The densities of states near the Fermi level below were calculated for 17 crystals that contain silicon with PBEsol, using CP2K. The structures used here were relaxed with PBE in advance. Unlike the other columns, mean atomic mass is taken from the formula rather than calculated.

| crystal | structure | mean atomic mass (u) | DOS within 0.2 eV of the Fermi level (states/eV per atom) |
|---|---|---|---|
| Ta3SiGe5 | C2 | 103.8 | 0.39 |
| SiSnPbC | P3m1 | 91.5 | 0.28 |
| Pd6SiGe2 | P-6 | 90.2 | 0.22 |
| Ta3Si4Ge2 | C2 | 88.9 | 0.38 |
| TaSi2 | P6_222 | 79.0 | 0.34 |
| TaSi2 | P6_422 | 79.0 | 0.34 |
| Mo2SiGe | P2_1 | 73.2 | 0.67 |
| PdSi | Pnma | 67.3 | 0.25 |
| BaZn4Si3 | P4/mmm | 60.4 | 0.23 |
| Nb3Co2NiSi3 | P3m1 | 59.9 | 0.52 |
| Zn4Ni5Si | P4/mmm | 58.3 | 0.39 |
| TiTaSi4 | Amm2 | 56.9 | 0.45 |
| Ni2SiGe | Pmn2_1 | 54.5 | 0.31 |
| BaSc4Si3 | P4/mmm | 50.2 | 0.75 |
| BaCaSi4 | P2/m | 48.3 | 0.20 |
| NiSi | P2_13 | 43.4 | 0.34 |
| BaAl4Si3 | P4/mmm | 41.2 | 0.39 |

Density of states near the Fermi level ranges from 0.20 states/eV per atom for BaCaSi4 to 0.75 states/eV per atom for BaSc4Si3. The mean atomic mass does not follow the density of states near the Fermi level in any clear way.